# Table of computed density and volume per atom for crystals with the half-Heusler structure

We compute the density and volume per atom of 12 crystals with the half-Heusler structure with r2SCAN, using VASP, and collect the results in the table below. The mean atomic mass does not come from the calculations but follows directly from the formula.

```json
[
  {"crystal": "TiPdSi", "density (g/cm³)": 6.1, "volume per atom (Å³)": 16.655, "mean atomic mass (u)": 60.8},
  {"crystal": "KCuO", "density (g/cm³)": 4.1, "volume per atom (Å³)": 16.060, "mean atomic mass (u)": 39.5},
  {"crystal": "AlCoGe", "density (g/cm³)": 6.1, "volume per atom (Å³)": 14.348, "mean atomic mass (u)": 52.8},
  {"crystal": "ZnInGe", "density (g/cm³)": 6.3, "volume per atom (Å³)": 22.361, "mean atomic mass (u)": 84.3},
  {"crystal": "CoSiGe", "density (g/cm³)": 6.6, "volume per atom (Å³)": 13.458, "mean atomic mass (u)": 53.2},
  {"crystal": "TaIrSn", "density (g/cm³)": 13.7, "volume per atom (Å³)": 19.845, "mean atomic mass (u)": 164.0},
  {"crystal": "HfPdSi", "density (g/cm³)": 9.5, "volume per atom (Å³)": 18.276, "mean atomic mass (u)": 104.3},
  {"crystal": "TaInPt", "density (g/cm³)": 13.5, "volume per atom (Å³)": 20.137, "mean atomic mass (u)": 163.6},
  {"crystal": "ZrPdSi", "density (g/cm³)": 6.7, "volume per atom (Å³)": 18.702, "mean atomic mass (u)": 75.2},
  {"crystal": "ScRhS", "density (g/cm³)": 5.8, "volume per atom (Å³)": 17.155, "mean atomic mass (u)": 60.0},
  {"crystal": "CsNaSe", "density (g/cm³)": 3.2, "volume per atom (Å³)": 40.685, "mean atomic mass (u)": 78.3},
  {"crystal": "AlGaAu", "density (g/cm³)": 8.9, "volume per atom (Å³)": 18.248, "mean atomic mass (u)": 97.9}
]
```

A larger volume per atom mostly goes with a higher mean atomic mass in this set. CsNaSe and TaIrSn illustrate a departure: the volume per atom is 40.685 Å³ for CsNaSe and 19.845 Å³ for TaIrSn, but the mean atomic mass of CsNaSe (78.3 u) is lower than that of TaIrSn (164.0 u). Along the series TiPdSi 16.655 Å³, ZrPdSi 18.702 Å³, HfPdSi 18.276 Å³, only one element changes, moving down a group, but the volume per atom neither rises nor falls throughout. Of all entries, CsNaSe shows the largest volume per atom, at 40.685 Å³, while CoSiGe shows the smallest volume per atom, at 13.458 Å³.